For 6 crystals that contain nitrogen, the following table gives the Debye temperature and effective electron mass as calculated with HSE06 in the unnamed code.

| crystal | structure | elastic Debye temperature (K) | electron mass (mₑ) |
|---|---|---|---|
| Si2GeSn3N8 | Cm | 666.00 | 0.28 |
| Si3Sn3N8 | Imm2 | 693.48 | 0.29 |
| Sc2AlN3 | I4/mmm | 965.37 | 0.27 |
| Sc4AlInN6 | Cmmm | 817.55 | 0.31 |
| Ge3Sn3N8 | Imm2 | 627.18 | 0.17 |
| SiGe2Sn3N8 | Cm | 659.85 | 0.20 |

The Debye temperature and the effective electron mass largely go together: a higher Debye temperature usually comes with a larger effective electron mass. Compared with Si3Sn3N8, Sc2AlN3 has a higher Debye temperature, 965.37 K against 693.48 K, but an effective electron mass that is smaller, 0.27 mₑ against 0.29 mₑ. Although Si2GeSn3N8 and SiGe2Sn3N8 share almost the same Debye temperature (666.00 K and 659.85 K), their effective electron mass is clearly different, 0.28 mₑ and 0.20 mₑ.